Results for films with (010) faces: electron affinity, band gap and mean nearest-neighbour distance

The table lists the electron affinity, band gap and mean nearest-neighbour distance of 8 films with (010) faces. All values were calculated with PBEsol in Quantum ESPRESSO 7.5.

```
crystal,crystal structure,film,electron affinity (eV),band gap (eV),mean nearest-neighbour distance (Å)
Al4CO4(010),Cmc2_1,8.6 Å,4.99,0.58,1.7653
LaCO(010),C2/m,4.0 Å,1.45,3.49,1.8988
YNbO4(010),P2/c,10.8 Å,3.90,3.17,1.9308
CaZnF4(010),Cmmm,3.5 Å,2.92,3.65,2.0948
AlGaBP3(010),Imm2,3.6 Å,4.00,1.22,2.1008
CuAgS(010),Pnma,4.0 Å,3.02,2.35,2.2199
AlIn2P3(010),Cc,18.2 Å,4.28,1.11,2.4139
K3Na2Cl5(010),Immm,6.1 Å,1.37,4.97,2.9058
```

In most pairs of crystals, the one with the larger electron affinity has the smaller band gap. YNbO4(010) is an exception. Its electron affinity is larger than that of CuAgS(010), 3.90 eV against 3.02 eV. Yet its band gap is larger, 3.17 eV against 2.35 eV. The electron affinity ranges from 1.37 eV for K3Na2Cl5(010) to 4.99 eV for Al4CO4(010). Split the table in two. The 3 crystals that contain aluminium average 4.42 eV in electron affinity. The others average 2.53 eV.